# Crystals that contain lead: maximum zone-centre phonon frequency without LO shift and density

The table lists 12 crystals that contain lead with their maximum zone-centre phonon frequency without LO shift and density. We calculate all values with MACE-MPA-0 in MACE 0.3.16.

```
crystal     structure  max. phonon at Γ, no LO shift (cm⁻¹)  density (g/cm³)
Si5PbC6          P3m1                                 829.6            4.924
Pb8Sb4H2O      I4/mmm                                 817.1            8.869
Ca2HfPbO6      P4/mmm                                 768.5            6.443
Sr2TiPbO6       Fm-3m                                 750.9            6.292
LaNbPb2O6      P4/mmm                                 745.5            7.528
Si3Ge2PbC2         Cm                                 661.9            5.298
PbZrO3           P4mm                                 551.9            7.573
V4ZnPbC2        P-6m2                                 546.2            7.862
Be2PbS3         P-3m1                                 323.8            5.424
TiPbS4           Cmmm                                 314.4            4.548
La2AgSi2Pb       Imm2                                 300.1            7.056
Ge6SnPb            Pm                                 237.6            5.879
```

In this table the density and the maximum zone-centre phonon frequency without LO shift show no clear relation. The density of Pb8Sb4H2O is 8.869 g/cm³. This is the highest value here. The lowest value belongs to TiPbS4, at 4.548 g/cm³.